## Calculated shear modulus and Debye temperature of crystals of space group P4mm

The following table gives calculated values for 16 crystals of space group P4mm: the shear modulus and Debye temperature, obtained with SevenNet-l3i5 in SevenNet.

```
crystal      shear modulus (GPa)  elastic Debye temperature (K)
SmB5C                      59.79                         527.05
Hf3Ti5N8                  125.04                         573.01
Sr2Cu2SeSF2                26.46                         286.17
AlCuIrRu                   63.63                         327.17
CaTaNO2                    44.14                         362.70
SrTaNO2                    75.22                         434.65
AlGaFePd                   56.29                         373.55
Sr2ZrHfO6                  65.92                         445.26
BaTaNO2                    79.80                         418.35
TiAlPtW                    61.50                         302.16
Ti2SnPb3O9                 19.76                         223.58
HfTi3CN3                  149.43                         677.24
ZnCuSn2O4                  22.31                         266.84
TiCoAuMo                   35.20                         243.85
Pd6Si5Ge                   13.45                         179.98
Al3NiRhRu                  55.12                         392.97
```

- On the whole, the Debye temperature and the shear modulus rise together: where the Debye temperature is higher, the shear modulus is mostly higher too.
- Not every pair follows the tendency. SmB5C has the higher Debye temperature (527.05 K, compared with 418.35 K for BaTaNO2), yet its shear modulus is lower (59.79 GPa, compared with 79.80 GPa).
- Al3NiRhRu and AlCuIrRu also go against the tendency. The Debye temperature of Al3NiRhRu is higher, 392.97 K compared with 327.17 K, but its shear modulus is lower, with 55.12 GPa against 63.63 GPa for AlCuIrRu.
- If we take only the 3 crystals that contain hafnium, the mean Debye temperature is 565.17 K. The crystals outside this group give a mean of 333.77 K.
- The Debye temperature ranges from 179.98 K for Pd6Si5Ge to 677.24 K for HfTi3CN3.